## Computed mean nearest-neighbour distance, band gap and maximum zone-centre phonon frequency without LO shift of selected crystals with the zinc-blende structure

The table lists the mean nearest-neighbour distance, band gap and maximum zone-centre phonon frequency without LO shift of 13 crystals with the zinc-blende structure, calculated with AM05 in SIESTA 5.4.2.

```
crystal  mean nearest-neighbour distance (Å)  band gap (eV)  max. phonon at Γ, no LO shift (cm⁻¹)
HgTe                                  2.8606           0.00                                118.67
GePb                                  2.7654           0.00                                179.84
HgSe                                  2.6962           0.00                                137.24
GeSn                                  2.6697           0.00                                234.83
MgSe                                  2.5985           2.64                                272.25
HgS                                   2.5739           0.00                                188.94
CdS                                   2.5432           1.26                                234.13
MnSe                                  2.5396           0.00                                204.21
TiGe                                  2.5014           0.19                                242.64
TaGe                                  2.5008           0.00                                241.01
NiSe                                  2.2934           0.00                                263.50
AlN                                   1.8977           3.16                                661.32
BN                                    1.5648           4.40                               1081.38
```

The data show a tendency for the mean nearest-neighbour distance to be smaller in crystals whose maximum zone-centre phonon frequency without LO shift is higher. MgSe and MnSe depart from this tendency. MgSe has the higher maximum zone-centre phonon frequency without LO shift (272.25 cm⁻¹ against 204.21 cm⁻¹), yet its mean nearest-neighbour distance (2.5985 Å) is larger than that of MnSe (2.5396 Å). The mean nearest-neighbour distance increases monotonically along HgS 2.5739 Å, HgSe 2.6962 Å, HgTe 2.8606 Å, a series in which a single element is replaced by the next one down its group. With 2.8606 Å, HgTe shows the largest mean nearest-neighbour distance of the crystals listed, whereas BN shows the smallest mean nearest-neighbour distance, 1.5648 Å.